For 10 crystals of three elements the table gives band gaps. The numbers were calculated with GLLB-SC, run in GPAW 26.7.0. The crystal structures were relaxed beforehand with HSE06, a different method from the one used here. The formula alone gives the mean atomic mass. It does not depend on the calculations.

```
crystal,mean atomic mass (u),band gap (eV)
CaPb2O5 (C2/c),66.8,1.7
CaCu2O2 (I4_1/amd),39.8,3.2
AgGaS2 (I-42d),60.4,2.3
TiSnO4 (I-4m2),38.4,4.6
ZnSiAs2 (I-42d),60.8,2.0
K2CO3 (P6_3/mcm),23.0,8.5
Na2CO3 (P6_3/mmc),17.7,7.6
HfSiO4 (I4_1/amd),45.1,8.8
Ca2SiO4 (I4/mmm),24.6,8.1
ZrSnO4 (C2/m),45.7,6.3
```

Mean atomic mass and band gap roughly move against each other: where the mean atomic mass is higher, the band gap is mostly smaller. Compare HfSiO4 and Na2CO3. The mean atomic mass of HfSiO4 is higher (45.1 u against 17.7 u), but its band gap is larger (8.8 eV against 7.6 eV). A further case that does not fit is ZrSnO4 against CaCu2O2. Here ZrSnO4 has the higher mean atomic mass, 45.7 u to 39.8 u, but its band gap is larger, 6.3 eV to 3.2 eV. Looking at band gap, the range runs from 1.7 eV for CaPb2O5 up to 8.8 eV for HfSiO4.